Volume per atom, band gap and density across crystals with the half-Heusler structure

Here we give the volume per atom, band gap and density for 9 crystals with the half-Heusler structure. These are calculated values, obtained with LDA in Quantum ESPRESSO 7.5. Mean atomic masses were not computed in this study but derived from the formulas. The densities here are likely slightly too high, because LDA usually gives volumes slightly smaller than measured.

```json
[
  {"crystal": "MgAgAs", "mean atomic mass (u)": 69.03, "volume per atom (Å³)": 19.225, "band gap (eV)": 0.00, "density (g/cm³)": 5.96},
  {"crystal": "AlAgGe", "mean atomic mass (u)": 69.16, "volume per atom (Å³)": 18.465, "band gap (eV)": 0.00, "density (g/cm³)": 6.22},
  {"crystal": "NiSiGe", "mean atomic mass (u)": 53.14, "volume per atom (Å³)": 13.798, "band gap (eV)": 0.00, "density (g/cm³)": 6.39},
  {"crystal": "CoNiSi", "mean atomic mass (u)": 48.57, "volume per atom (Å³)": 11.976, "band gap (eV)": 0.00, "density (g/cm³)": 6.73},
  {"crystal": "MgPdSb", "mean atomic mass (u)": 84.16, "volume per atom (Å³)": 19.934, "band gap (eV)": 0.00, "density (g/cm³)": 7.01},
  {"crystal": "CoMoSi", "mean atomic mass (u)": 60.99, "volume per atom (Å³)": 13.488, "band gap (eV)": 0.00, "density (g/cm³)": 7.51},
  {"crystal": "VCoSn", "mean atomic mass (u)": 76.19, "volume per atom (Å³)": 15.252, "band gap (eV)": 0.65, "density (g/cm³)": 8.30},
  {"crystal": "HfNiSi", "mean atomic mass (u)": 88.42, "volume per atom (Å³)": 15.250, "band gap (eV)": 0.75, "density (g/cm³)": 9.63},
  {"crystal": "HfCoSi", "mean atomic mass (u)": 88.50, "volume per atom (Å³)": 15.208, "band gap (eV)": 0.00, "density (g/cm³)": 9.66}
]
```

Crystals with a higher density tend to have a higher mean atomic mass as well, though not without exceptions. Compare CoNiSi and MgAgAs. The density of CoNiSi (6.73 g/cm³) is higher than that of MgAgAs (5.96 g/cm³), but the mean atomic mass of CoNiSi (48.57 u) is lower than that of MgAgAs (69.03 u).

One might expect MgAgAs to be denser than CoNiSi, since its atoms are heavier. They also take up more room, however (19.225 Å³ per atom against 11.976 Å³), and this outweighs the extra mass. At the two ends of the density range stand HfCoSi, at the top with 9.66 g/cm³, and MgAgAs, at the bottom with 5.96 g/cm³.